We consider 7 crystals that contain cadmium. For each of them, mean nearest-neighbour distance, electronic permittivity and static permittivity were calculated with PBEsol, using the unnamed code. The calculations describe the crystals, but not whether they can be made. Some of these crystals have never existed outside of calculations.

```
crystal      structure  mean nearest-neighbour distance (Å)  electronic relative permittivity  static relative permittivity
CdSbS2Br          C2/m                               2.5860                              9.13                          41.9
MgCd2S3         Cmc2_1                               2.4710                              5.36                           8.4
Na3Li3CdBr8       C2/m                               2.7966                              3.35                          19.3
Be4CdSe2S3         R3m                               2.1522                              5.98                           8.3
La2CdSiO6          R-3                               1.9633                              4.93                          26.8
MgCdTe2          I-42d                               2.7922                              6.91                           9.5
Cd2SiO4         I4/mmm                               1.9238                              5.02                          27.2
```

Does the mean nearest-neighbour distance follow the static permittivity? For these crystals, no clear pattern emerges. For Na3Li3CdBr8 the mean nearest-neighbour distance is 2.7966 Å, the largest value in the table. For Cd2SiO4 it is 1.9238 Å, the smallest value.